### Volume per atom, longitudinal speed of sound and elastic constant C11 of crystals of space group P-6m2

The table below gives the volume per atom, longitudinal speed of sound and elastic constant C11 of 13 crystals of space group P-6m2, calculated with MACE-MPA-0 in MACE.

<table>
<tr><th>crystal</th><th>volume per atom (Å³)</th><th>longitudinal speed of sound (km/s)</th><th>C11 (GPa)</th></tr>
<tr><td>AlGaIn2Se6</td><td>25.25</td><td>3.8</td><td>77.8</td></tr>
<tr><td>TaNb4N5</td><td>10.91</td><td>8.2</td><td>660.6</td></tr>
<tr><td>Ti2TaN3</td><td>10.20</td><td>7.5</td><td>608.9</td></tr>
<tr><td>HfNb5N6</td><td>10.96</td><td>8.0</td><td>581.7</td></tr>
<tr><td>AlCu6Rh</td><td>12.57</td><td>4.9</td><td>199.5</td></tr>
<tr><td>Na2CdSnO4</td><td>15.44</td><td>4.5</td><td>112.7</td></tr>
<tr><td>Ni3Pd</td><td>12.23</td><td>5.6</td><td>314.5</td></tr>
<tr><td>Y2GaInO6</td><td>13.73</td><td>6.6</td><td>221.7</td></tr>
<tr><td>BaLiBi</td><td>34.61</td><td>2.7</td><td>50.2</td></tr>
<tr><td>La2GaNi8Cu</td><td>14.83</td><td>4.9</td><td>188.2</td></tr>
<tr><td>AgAu2Sn3</td><td>23.95</td><td>2.8</td><td>77.1</td></tr>
<tr><td>Zr2HfTaN4</td><td>11.63</td><td>6.7</td><td>494.0</td></tr>
<tr><td>ZrTaN2</td><td>11.36</td><td>6.7</td><td>515.7</td></tr>
</table>

In terms of longitudinal speed of sound, TaNb4N5 (8.2 km/s) and BaLiBi (2.7 km/s) mark the two ends of the range. Crystals with a higher elastic constant C11 tend, on the whole, to have a higher longitudinal speed of sound as well. Ti2TaN3 and HfNb5N6 illustrate an exception: the elastic constant C11 of Ti2TaN3 (608.9 GPa) is higher than that of HfNb5N6 (581.7 GPa), but the longitudinal speed of sound of Ti2TaN3 (7.5 km/s) is lower than that of HfNb5N6 (8.0 km/s). Averaged over the 5 crystals that contain nitrogen, the longitudinal speed of sound is 7.4 km/s. For the remaining crystals the average is 4.5 km/s.